Longitudinal speed of sound, elastic constant C44, density and bulk modulus of crystals that contain magnesium

For 18 crystals that contain magnesium, the longitudinal speed of sound, elastic constant C44, density and bulk modulus were calculated with PBEsol using the unnamed plane-wave code, and the results are given below.

| crystal | structure | longitudinal speed of sound (km/s) | C44 (GPa) | density (g/cm³) | bulk modulus (GPa) |
|---|---|---|---|---|---|
| MgScCu2 | Heusler | 5.256 | 56.6 | 5.20 | 89 |
| MgCd2HgSe4 | I-42m | 3.504 | 21.9 | 5.72 | 50 |
| MgCd2HgS4 | I-42m | 4.093 | 25.6 | 4.94 | 60 |
| MgCr2O4 | spinel | 7.996 | 96.3 | 4.42 | 186 |
| MgSnO3 | R32 | 6.857 | 79.3 | 5.61 | 157 |
| MgAgSn | half-Heusler | 3.943 | 29.4 | 6.22 | 64 |
| Mg2SiGeP4 | I-4 | 6.517 | 46.9 | 2.66 | 72 |
| Mg6Se5S | R3 | 4.707 | 14.3 | 3.11 | 49 |
| MgTe | R3m | 3.683 | 9.9 | 3.78 | 36 |
| NaMgAs | P4/nmm | 4.593 | 15.8 | 2.97 | 35 |
| MgTiSe3 | R-3 | 4.596 | 26.2 | 4.74 | 64 |
| MgO | rock salt | 9.532 | 144.5 | 3.58 | 158 |
| MgHgTe2 | R3m | 3.071 | 10.6 | 5.88 | 39 |
| MgAg2 | cubic Laves | 4.196 | 40.0 | 7.06 | 85 |
| Mg2ZnCdSe4 | P3m1 | 4.086 | 13.6 | 4.38 | 52 |
| MgCdGeSnO6 | R3 | 6.772 | 83.9 | 6.42 | 178 |
| MgSe | rock salt | 5.407 | 43.0 | 4.24 | 65 |
| MgZn5Te5S | P3m1 | 3.828 | 15.4 | 5.19 | 49 |

At 144.5 GPa, the elastic constant C44 of MgO is the highest in the table. The lowest is that of MgTe, at 9.9 GPa. Crystals with a higher elastic constant C44 mostly have a higher bulk modulus as well. NaMgAs and Mg2ZnCdSe4 go against this tendency. The elastic constant C44 of NaMgAs is higher (15.8 GPa against 13.6 GPa), yet its bulk modulus is lower: 35 GPa against 52 GPa. Of the crystals, 4 contain oxygen. Their mean elastic constant C44 is 101.0 GPa, compared with 26.4 GPa for the remainder.